**Substitution energy, change in volume per atom and distance to the site's neighbours of bismuth-doped crystals**

The table lists the substitution energy, change in volume per atom and distance to the site's neighbours of 11 bismuth-doped crystals, as calculated with rev-vdW-DF2 in VASP.

| crystal | crystal structure | defect | substitution energy (eV) | change in volume (%) | mean distance to neighbours (Å) |
|---|---|---|---|---|---|
| WMoSe4 | P-6m2 | Bi-doped, +2.4% biaxial strain in the (0001) plane, cell of 24 atoms | 4.75 | 0.12 | 2.77 |
| Zr2HfS6 | P-3m1 | Bi-doped, cell of 36 atoms | 5.05 | 1.44 | 2.70 |
| GeSb4Te7 | P-3m1 | Bi-doped, cell of 36 atoms | 0.95 | -0.46 | 3.08 |
| GaInSe2 | P3m1 | Bi-doped, cell of 32 atoms | 1.93 | 1.52 | 2.93 |
| WMoTe3S | P-3m1 | Bi-doped, cell of 36 atoms | 1.36 | 0.04 | 2.88 |
| GeSiC2 | P-6m2 | Bi-doped, cell of 36 atoms | 3.42 | 6.43 | 2.16 |
| SnSb2Te2Se2 | R3m | Bi-doped, cell of 28 atoms | 0.60 | -0.52 | 3.01 |
| NbSe2 | P-6m2 | Bi-doped, cell of 36 atoms | 1.75 | 0.53 | 3.09 |
| WMo3Te5Se3 | P3m1 | Bi-doped, cell of 36 atoms | 1.26 | 0.01 | 2.90 |
| PtSnSe4 | P2/m | Bi-doped, cell of 24 atoms | 0.96 | 0.68 | 2.95 |
| WMo3S8 | Imm2 | Bi-doped, cell of 24 atoms | 6.44 | 5.32 | 2.63 |

A change in volume per atom of 6.43 % is calculated for Bi-doped GeSiC2, the largest value in the table. The smallest, -0.52 %, belongs to Bi-doped SnSb2Te2Se2. Where the change in volume per atom is larger, the substitution energy is usually higher too. This does not hold for Bi-doped GaInSe2 and Bi-doped WMoSe4. The change in volume per atom of Bi-doped GaInSe2 is larger, 1.52 % against 0.12 %, while its substitution energy is lower, 1.93 eV against 4.75 eV. Averaged over the 4 crystals that contain tellurium, the change in volume per atom is -0.23 %. Over the other crystals it is 2.29 %. Defect energies are given for neutral defects, with atoms exchanged with the pure elements.